# Calculated band gap and electronic permittivity for crystals of three elements

Recorded below are the band gap and electronic permittivity of 14 crystals of three elements. Every value was calculated with PBE using the unnamed plane-wave code. Structural relaxation preceded these calculations and was done with PBEsol.

\begin{tabular}{lrr}
\hline
crystal & band gap (eV) & electronic relative permittivity \\
\hline
MgTiO3 (R-3) & 3.644 & 4.71 \\
Na6S5O (P31m) & 0.963 & 3.64 \\
HfTiO4 (I4\_1/a) & 3.262 & 5.80 \\
Na2CO3 (C2/m) & 4.098 & 2.36 \\
TiSi2O6 (C2) & 4.310 & 2.87 \\
Ag2SO4 (Fddd) & 1.198 & 3.73 \\
ScGaN2 (R-3m) & 1.446 & 8.89 \\
Na2SO4 (Fddd) & 5.208 & 2.26 \\
MgSnO3 (R-3) & 2.811 & 3.88 \\
Si3GeO8 (C2/m) & 3.902 & 3.66 \\
ZrHfO4 (I4\_1/a) & 4.301 & 5.32 \\
ScAlN2 (R-3m) & 0.762 & 7.98 \\
Li2SO4 (Fddd) & 6.281 & 2.53 \\
MgGeO3 (R-3) & 3.996 & 3.63 \\
\hline
\end{tabular}

No crystal in the table exceeds Li2SO4 in band gap (6.281 eV), and none falls below ScAlN2 (0.762 eV). The band gap and the electronic permittivity broadly run against each other: crystals whose band gap is larger mostly have a lower electronic permittivity. An exception is ZrHfO4: its band gap is larger than that of Na6S5O (4.301 eV against 0.963 eV), yet its electronic permittivity is higher (5.32 against 3.64).